## The density of states near the Fermi level and work function of films with (0001) faces

This table gives 9 films with (0001) faces and their density of states near the Fermi level and work function. All values come from PBE calculations run in VASP 6.6.1. Before the calculations, all structures were relaxed with PBEsol.

| crystal | crystal structure | film | DOS within 0.2 eV of the Fermi level (states/eV per atom) | work function (eV) |
|---|---|---|---|---|
| Zn(0001) | hcp | 20.9 Å | 0.190 | 4.15 |
| VSi2(0001) | P6_222 | 16.9 Å | 0.782 | 4.12 |
| Mn3Sn(0001) | P6_3/mmc | 6.4 Å | 1.199 | 4.42 |
| TaWSi4(0001) | – | 9 Å, Ta at the surface | 0.679 | 3.85 |
| Pd2Rh3(0001) | – | 11 Å, Pd at the surface | 1.937 | 5.10 |
| Co(0001) | P6_3/mmc | 6.0 Å | 1.275 | 5.03 |
| Fe2O3(0001) | R-3c | 6.6 Å | 0.786 | 4.20 |
| SnPb3(0001) | P6_3/mmc | 11.3 Å | 0.545 | 3.87 |
| W2Mo5(0001) | R-3m | 12.7 Å | 0.785 | 3.97 |

Pd2Rh3(0001) has the largest work function in the table (5.10 eV). The smallest belongs to TaWSi4(0001) (3.85 eV). Crystals with a larger work function mostly have a higher density of states near the Fermi level as well. The tendency does not hold for Zn(0001) and TaWSi4(0001). The work function of Zn(0001) is larger: 4.15 eV against 3.85 eV. But its density of states near the Fermi level is lower: 0.190 states/eV per atom against 0.679 states/eV per atom.